**Computed mean nearest-neighbour distance and formation energy of selected crystals of three elements**

This table gives mean nearest-neighbour distance and formation energy for 11 crystals of three elements. None of these values are measured. They come from PET-OMat-S calculations carried out in UPET 0.3.1.

```
crystal	mean nearest-neighbour distance (Å)	formation energy (eV/atom)
NbNiSi2 (I-4m2)	2.518	-0.37
KNiS2 (C2/c)	2.440	-0.62
Cu3AgN (Pm-3m)	2.131	0.22
Ta2Si3Ge (F222)	2.553	0.22
Cd5HgSe6 (P3m1)	2.691	-0.55
V2SbTe (P-6m2)	2.778	-0.12
NiCu4Ag2 (I4mm)	2.539	0.06
Mn6Ni5Pt (P2/m)	2.519	-0.11
Zn7SeS6 (Imm2)	2.366	-0.80
Al5SbP4 (I-4)	2.414	-0.51
Fe4Co3Pt (Cmmm)	2.475	-0.06
```

In this table there is no clear relation between the formation energy and the mean nearest-neighbour distance.